# Crystals of two elements: net spin moment per atom and density

The net spin moment per atom and density of 13 crystals of two elements were calculated with optB86b-vdW in VASP 6.6.1 and are listed below. Unlike the other columns, the mean atomic mass is not a result of the calculations but of the formula.

```
crystal	structure	net moment per atom (μB)	mean atomic mass (u)	density (g/cm³)
MnPd	P4/mmm	0.0	81	9.41
LaNi5	P6/mmm	0.2	72	8.54
AgRh	P4/mmm	0.3	105	11.35
Mn3Pt	Cu3Au type	0.5	90	12.66
MgCo	WC type	0.6	42	4.92
ZnCo	WC type	0.6	62	8.67
CoRu2	Fmmm	0.8	87	11.02
MnAl	CsCl type	0.9	41	5.43
FeNi3	Cu3Au type	1.2	58	8.89
Mn2Co	Fmmm	1.2	56	8.70
MnAu2	I4/mmm	1.3	150	15.15
Co3Pt	Cu3Au type	1.4	93	12.93
Fe2Ni	Cmme	1.7	57	8.55
```

Range of the net spin moment per atom: from 0.0 μB for MnPd to 1.7 μB for Fe2Ni. Sorting by density gives no clear order in the net spin moment per atom. Though LaNi5 and Fe2Ni differ little in density (8.54 g/cm³ against 8.55 g/cm³), their net spin moments per atom differ clearly (0.2 μB against 1.7 μB).